Calculations with PBE+D3(BJ) in GPAW supplied the band gaps shown here for 9 crystals of space group Pmn2_1. Geometries come from an earlier relaxation with PBE. Unlike the other columns, the mean atomic mass comes directly from the formula, not from calculation.

| crystal | mean atomic mass (u) | band gap (eV) |
|---|---|---|
| In2AsN | 80 | 0.000 |
| InCuSe2 | 84 | 0.000 |
| CuAgAs2S2 | 64 | 0.000 |
| Ga2AsN | 57 | 0.000 |
| In2SeS | 85 | 1.221 |
| Ga2SeS | 63 | 1.286 |
| GaAlP2 | 40 | 1.547 |
| Al2SeS | 41 | 1.731 |
| GaAlN2 | 31 | 2.828 |

For Al2SeS 1.731 eV, Ga2SeS 1.286 eV, In2SeS 1.221 eV, where one element moves down its group, the band gap goes down at every step. In general, a higher mean atomic mass goes with a smaller band gap in this table. Consider In2SeS and CuAgAs2S2. Although the mean atomic mass of In2SeS is higher (85 u against 64 u), its band gap is larger: 1.221 eV against 0.000 eV. For InCuSe2 and In2SeS, the mean atomic mass hardly differs (84 u against 85 u), while the band gap does (0.000 eV against 1.221 eV). Crystals that contain aluminium, 3 in all, reach a mean band gap of 2.035 eV. The remaining ones come to 0.418 eV. Usually, PBE+D3(BJ) gives band gaps smaller than those measured.